### Calculated surface energy, minimum direct gap, electron affinity and ionisation energy of films that contain oxygen

Here we look at 11 films that contain oxygen. Their surface energy, minimum direct gap, electron affinity and ionisation energy, given in the table, come from calculations with r2SCAN carried out in the unnamed plane-wave code.

```
crystal            crystal structure    film  surface energy (J/m²)  minimum direct gap (eV)  electron affinity (eV)  ionisation energy (eV)
BaO(001)                   rock salt  11.0 Å                   0.38                     2.62                     0.7                   3.167
Li2O(311)               antifluorite  18.0 Å                   1.66                     3.31                     1.2                   4.334
ScInCdO4(11-20)                  R3m   6.8 Å                   1.11                     2.08                     3.8                   5.815
MgZn3Cd2O6(10-10)               P31m  10.2 Å                   0.95                     1.51                     4.4                   5.858
Ta2O5(100)                      Cmmm   5.8 Å                   0.81                     3.26                     3.6                   6.361
SiGeO4(100)                     C2/m   4.4 Å                   1.99                     0.66                     6.2                   6.685
SiGeN2O(100)                    P2_1  14.3 Å                   1.83                     3.73                     3.4                   6.995
NbGaO4(001)                     P2/c  12.4 Å                   1.44                     3.11                     4.0                   7.135
YNbO4(010)                      C2/c  10.9 Å                   1.30                     4.00                     3.5                   7.402
HfSiO4(110)                 I4_1/amd  11.7 Å                   1.51                     5.17                     3.1                   8.232
GeO2(101)                   P4_12_12   8.2 Å                   0.66                     4.14                     4.9                   8.895
```

Of all the crystals in the table, SiGeO4(100) has the highest surface energy, 1.99 J/m², and BaO(001) the lowest, 0.38 J/m². In this set of crystals, knowing the surface energy tells us little about the ionisation energy. Taking the 3 crystals that contain silicon as one group, we find a mean surface energy of 1.78 J/m², and for all other crystals 1.04 J/m².